For 14 crystals of space group Fm-3m that contain oxygen, we calculated the elastic constant C44, lattice parameter a and elastic constant C12 with SevenNet-0 in SevenNet, and the results are collected in the table below.

| crystal | C44 (GPa) | a (Å) | C12 (GPa) |
|---|---|---|---|
| La2AlFeO6 | 85.77 | 7.7607 | 112.07 |
| Sr2CuAsO6 | 77.37 | 7.7805 | 99.76 |
| Na2NbVO6 | 63.72 | 7.7815 | 93.56 |
| La2AlRuO6 | 42.84 | 7.8082 | 161.99 |
| La2ScAlO6 | 59.13 | 7.8655 | 104.54 |
| K2NbVO6 | 80.41 | 7.9092 | 189.84 |
| TiRuPb2O6 | 28.27 | 7.9576 | 128.55 |
| Na2NbSbO6 | 71.58 | 7.9743 | 69.65 |
| TiTaPb2O6 | 63.86 | 8.0784 | 116.30 |
| BaCaSn2O6 | 76.07 | 8.2614 | 79.82 |
| BaSrHf2O6 | 87.03 | 8.3443 | 86.96 |
| Ca6SnPbO2 | 33.56 | 9.7203 | 34.90 |
| Sr6SnPbO2 | 22.84 | 10.4036 | 32.08 |
| Ba6SnPbO2 | 17.00 | 11.0777 | 32.72 |

Crystals with a larger lattice parameter a tend to have a lower elastic constant C12. For K2NbVO6 and La2AlFeO6, the trend does not hold: the lattice parameter a is 7.9092 Å for K2NbVO6 and 7.7607 Å for La2AlFeO6, whereas the elastic constant C12 is 189.84 GPa and 112.07 GPa, respectively, so the elastic constant C12 of K2NbVO6 is higher. Among the crystals listed, the largest lattice parameter a is found for Ba6SnPbO2, at 11.0777 Å, while La2AlFeO6 has the smallest, at 7.7607 Å.